## The net spin moment per atom and work function of films that contain iron

For 8 films that contain iron we have calculated the net spin moment per atom and work function with optB88-vdW, using SIESTA 5.4.2, and the results are collected in the following table. The crystal structures had been relaxed beforehand with another method, PBEsol.

| crystal | crystal structure | film | net moment per atom (μB) | work function (eV) |
|---|---|---|---|---|
| FeNiPt2(110) | Pmmm | 8.6 Å | 1.09 | 5.19 |
| FeNi2(001) | P2/m | 6.0 Å | 1.39 | 4.88 |
| Mn3FeTe4(10-10) | P-3m1 | 10.6 Å | 1.58 | 4.68 |
| Fe2CoPd(001) | Cmcm | 4.0 Å | 2.02 | 4.64 |
| FeTe2(001) | Pnnm | 7.7 Å | 0.33 | 4.62 |
| ZrFe2Si2(100) | I4/mmm | 5.7 Å | 0.28 | 4.50 |
| MnFeNiPd(110) | P4mm | 7.6 Å | 1.91 | 4.39 |
| FeNi(11-20) | WC type | 4.9 Å | 1.74 | 4.02 |

The net spin moment per atom spans a range from 0.28 μB for ZrFe2Si2(100) up to 2.02 μB for Fe2CoPd(001). Between the work function and the net spin moment per atom no clear relation can be seen in this table. In work function, Fe2CoPd(001) and FeTe2(001) are almost alike, at 4.64 eV and 4.62 eV. In net spin moment per atom they are not: Fe2CoPd(001) has 2.02 μB, FeTe2(001) has 0.33 μB.